**Crystals that contain scandium: volume per atom, density and formation energy**

The following table brings together 10 crystals that contain scandium, with volume per atom, density and formation energy for each, as calculated with rev-vdW-DF2 in the program VASP.

| crystal | structure | volume per atom (Å³) | density (g/cm³) | formation energy (eV/atom) |
|---|---|---|---|---|
| Sc2GeSb2Te7 | P3m1 | 30.256 | 5.94 | −0.574 |
| ScGe2BiSe5 | P3m1 | 25.144 | 5.83 | −0.643 |
| Sc4Te5Se | R-3m | 28.183 | 5.28 | −1.276 |
| ScSbSe3 | R3m | 25.420 | 5.27 | −0.982 |
| Sc2ZnGa | P4/mmm | 18.376 | 5.08 | −0.536 |
| Sc2Ge3Se6 | R3m | 23.712 | 4.98 | −0.888 |
| Sc2Ge2Se3S2 | P-3m1 | 22.203 | 4.46 | −1.108 |
| Sc2Ge2O5 | P-3m1 | 13.089 | 4.44 | −2.336 |
| Sc2AlB3N6 | P3m1 | 10.605 | 3.05 | −0.618 |
| Sc3AlB2N6 | Cm | 12.246 | 3.02 | −1.191 |

The highest density in the table belongs to Sc2GeSb2Te7, at 5.94 g/cm³, while Sc3AlB2N6 sits at the other end with 3.02 g/cm³. As a rule, crystals with a higher density here also have a larger volume per atom, though the pattern is not without exceptions. The trend does not always hold. ScGe2BiSe5 has a higher density than Sc4Te5Se (5.83 g/cm³ against 5.28 g/cm³), yet its volume per atom is smaller: 25.144 Å³ compared with 28.183 Å³. Density is nothing more than the mean atomic mass divided by the volume per atom, converted to familiar units. With u and Å³ as inputs, the factor 1.6605 turns the ratio into g/cm³. Although Sc2Ge2Se3S2 and Sc2Ge2O5 share almost the same density, namely 4.46 g/cm³ and 4.44 g/cm³, they differ markedly in volume per atom, with 22.203 Å³ and 13.089 Å³.